We calculated the formation energy and lattice parameter a of 11 crystals of space group P6_3/mmc that contain lead with PBEsol, using Quantum ESPRESSO, and collected the results in the table.

| crystal | formation energy (eV/atom) | a (Å) |
|---|---|---|
| LaCuPb | -0.417 | 4.62 |
| LaGaPb | -0.486 | 4.66 |
| Mg2PtPb | -0.382 | 4.72 |
| Ti3Pb | -0.113 | 5.91 |
| Na2MgPb | -0.155 | 5.09 |
| Zn2Pb | 0.100 | 5.38 |
| LaTiPb | -0.199 | 5.10 |
| Li2HgPb | -0.230 | 4.90 |
| La2MgPb | -0.222 | 5.30 |
| PbHCl | -0.394 | 3.94 |
| Li2MgPb | -0.249 | 4.87 |

Crystals with a higher formation energy mostly have a larger lattice parameter a as well. An exception is Na2MgPb: its formation energy is higher than that of La2MgPb (-0.155 eV/atom against -0.222 eV/atom), yet its lattice parameter a is smaller (5.09 Å against 5.30 Å). The formation energy ranges from -0.486 eV/atom for LaGaPb up to 0.100 eV/atom for Zn2Pb.